Crystals of space group Pnma: densities

The following densities values were obtained from UPET calculations with PET-MAD-S 1.6. The set comprised 10 crystals of space group Pnma. The mean atomic mass was not a result of the calculations. It followed from the chemical formula.

```
crystal  mean atomic mass (u)  density (g/cm³)
Sc2PbS4                  60.8             4.64
Ni3Sn2                   82.7             9.25
CuSbS2                   62.4             4.95
Pd3P                     87.6             9.94
MgNi2P                   43.2             5.72
HfPdSi                  104.3            10.81
CaSi2                    32.1             2.35
NaNbO3                   32.8             4.65
CaCO3                    20.0             2.67
LaSi                     83.5             5.44
```

The highest density in the table belonged to HfPdSi, at 10.81 g/cm³, and the lowest to CaSi2, at 2.35 g/cm³. As a rule, where the density was higher, the mean atomic mass was higher too.

MgNi2P and CuSbS2 went against this trend. MgNi2P had the higher density of the two (5.72 g/cm³ against 4.95 g/cm³), yet its mean atomic mass was lower: 43.2 u against 62.4 u. CuSbS2 came out less dense than MgNi2P despite heavier atoms. With density defined as mean atomic mass over volume per atom, this followed from its larger volume per atom, 20.9 Å³ compared with 12.5 Å³.